Crystals of space group P3m1: mean nearest-neighbour distance, density and formation energy

The mean nearest-neighbour distance, density and formation energy given here for 13 crystals of space group P3m1 were obtained by calculation, using SevenNet-l3i5 as implemented in SevenNet 0.13.0. The mean atomic mass in the table is not a result of the calculations. It follows directly from the chemical formula.

```
crystal     mean nearest-neighbour distance (Å)  mean atomic mass (u)  density (g/cm³)  formation energy (eV/atom)
CuAuSn2                                   2.696                124.48            9.615                       -0.11
SiSn3                                     2.686                 96.05            5.003                        0.12
In4AsP3                                   2.596                 78.39            4.781                       -0.22
AgAsSe2                                   2.531                 85.18            5.049                       -0.05
Al7Co4Cu3                                 2.479                 43.95            5.484                       -0.09
Zr3CrMo2N6                                2.200                 50.13            7.511                       -0.82
In2CO                                     2.194                 64.41            6.359                       -0.19
HfSiSnC                                   2.108                 84.32            7.240                        0.46
Zn3CdO4                                   2.035                 46.57            5.739                       -1.30
Zn2CdO3                                   2.025                 48.53            5.823                       -1.25
CuScO2                                    2.010                 35.12            4.877                       -2.18
Si2Ge3C3                                  1.986                 38.76            4.580                        0.36
GeSn2C5                                   1.798                 46.26            6.014                        1.20
```

- As a general tendency, the mean nearest-neighbour distance is larger where the mean atomic mass is higher.
- Compare HfSiSnC with Al7Co4Cu3. Although HfSiSnC has the higher mean atomic mass (84.32 u, against 43.95 u for Al7Co4Cu3), its mean nearest-neighbour distance of 2.108 Å is smaller than the 2.479 Å of Al7Co4Cu3.
- The mean nearest-neighbour distance ranges from 1.798 Å for GeSn2C5 to 2.696 Å for CuAuSn2.